Calculations with PBE in GPAW gave the change in volume per atom and distance to the site's neighbours of the 9 point defects in crystals that contain lead shown below.

| crystal | crystal structure | defect | change in volume (%) | mean distance to neighbours (Å) |
|---|---|---|---|---|
| CdPbTeS | R3m | 25% As | 0.4 | 2.92 |
| CdPb3S4 | Pmmm | 16.7% Sb | −1.4 | 2.81 |
| Ba2SrPbO | P4/mmm | 25% Zr, +3.6% biaxial strain in the (001) plane | −1.9 | 2.06 |
| Ge2SnPb | P-4m2 | 25% P | 0.3 | 2.70 |
| Sn2Pb3SeS4 | Cm | Bi-doped, cell of 30 atoms | 0.1 | 2.93 |
| SiGe2Pb | R3m | 14.3% Ga | −2.7 | 2.48 |
| PbSe | rock salt | 6.25% Ag | −2.1 | 3.00 |
| Si2Ge3Pb | P3m1 | As-doped, +0.75% biaxial strain in the (0001) plane, cell of 24 atoms | 0.2 | 2.63 |
| Si14GePb | P-42m | In-doped, cell of 32 atoms | 1.8 | 2.59 |

No clear relation between distance to the site's neighbours and change in volume per atom is apparent in this table. In-doped Si14GePb shows the largest change in volume per atom of the set, 1.8 %, and SiGe2Pb with 14.3% Ga the smallest, −2.7 %.